This table holds minimum direct gaps of 11 crystals that contain molybdenum. None of it is measured. I calculated everything with PBE in GPAW. The structures were relaxed beforehand with rev-vdW-DF2. I took the mean atomic mass from the formula, not from the calculations. Not all of these crystals are known to be makeable. Some are only hypothetical, and calculations like these do not settle the question.

| crystal | structure | mean atomic mass (u) | minimum direct gap (eV) |
|---|---|---|---|
| Mo2Te3Se | P-6m2 | 108.95 | 0.6 |
| MoSiN2F4 | Amm2 | 28.51 | 2.3 |
| WMoTe3S | P3m1 | 115.77 | 0.8 |
| MoSiN2Cl4 | Amm2 | 36.73 | 1.9 |
| WMoS4 | Cc | 68.01 | 1.2 |
| Mo2Te3Se | P3m1 | 108.95 | 0.8 |
| WMoTe4 | Cc | 131.70 | 0.9 |
| WMoSe4 | Cc | 99.28 | 1.1 |
| MoSeS | P-6m2 | 68.99 | 0.8 |
| WMo3O12 | Cm | 41.48 | 2.4 |
| MoBr2O2 | Cc | 57.55 | 1.1 |

- The minimum direct gap and the mean atomic mass tend to move in opposite directions here.
- WMoTe4 and Mo2Te3Se (P-6m2) go against this. WMoTe4 has the larger minimum direct gap (0.9 eV against 0.6 eV), yet its mean atomic mass is higher: 131.70 u against 108.95 u.
- The minimum direct gap ranges from 0.6 eV for Mo2Te3Se (P-6m2) to 2.4 eV for WMo3O12.
- In the series WMoS4 1.2 eV, WMoSe4 1.1 eV, WMoTe4 0.9 eV, one element steps down its group, and the minimum direct gap falls at each step.
- Mean minimum direct gap: 0.8 eV for the 4 crystals that contain tellurium, 1.5 eV for the rest.